# Calculated defect formation energy and maximum gap near the Fermi level: point defects in crystals that contain silicon

This table covers 13 point defects in crystals that contain silicon. For each crystal it gives defect formation energy and maximum gap near the Fermi level, as calculated with PBEsol in Quantum ESPRESSO.

\begin{tabular}{lrrrr}
\hline
crystal & crystal structure & defect & defect formation energy (eV) & max. gap near the Fermi level (eV) \\
\hline
SiPbC2 & P3m1 & Pb vacancy (site 1 of 2), cell of 31 atoms & -3.4 & 0.21 \\
SiGe5N8 & I-4 & Si-on-Ge antisite (site 2 of 2), cell of 28 atoms & -2.4 & 2.10 \\
BaTiSi3O9 & P-6c2 & Ti-on-Si antisite, cell of 28 atoms & -0.1 & 3.30 \\
CdCu2SiSe4 & I-4 & Cu vacancy (site 2 of 2), cell of 31 atoms & 0.3 & 0.65 \\
Sr3TaAl3Si2O14 & P321 & O interstitial, cell of 47 atoms & 1.2 & 4.30 \\
TiSiC2 & P3m1 & Ti interstitial, cell of 37 atoms & 1.6 & 0.97 \\
Si3GeO8 & C2 & Si interstitial, cell of 25 atoms & 1.7 & 2.50 \\
Si4SnC5 & R3m & Sn-on-Si antisite (site 3 of 4), cell of 40 atoms & 2.6 & 0.78 \\
SiC3 & P-4m2 & Si-on-C antisite (next to 2 C and 2 Si), +1\% biaxial strain in the (001) plane, cell of 32 atoms & 3.4 & 0.43 \\
Si2GeN4 & P2\_1/m & Si interstitial, cell of 29 atoms & 3.4 & 1.27 \\
HfSiO4 & Cmmm & O vacancy (next to 2 Si), cell of 23 atoms & 5.4 & 2.02 \\
SiC & P3m1 & Si interstitial, cell of 41 atoms & 9.0 & 0.25 \\
SiO2 & P4\_2/mnm & C interstitial, cell of 25 atoms & 9.3 & 2.14 \\
\hline
\end{tabular}

The maximum gap near the Fermi level does not follow the defect formation energy in any clear way here. In the table, 5 crystals contain oxygen. Their mean maximum gap near the Fermi level is 2.85 eV, against 0.83 eV for the rest. At 4.30 eV, the O interstitial in Sr3TaAl3Si2O14 has the largest maximum gap near the Fermi level in the table. At the other end stands the Pb vacancy in SiPbC2, with 0.21 eV. All defects here carry no charge. Atoms are exchanged with the pure elements in the energy reference.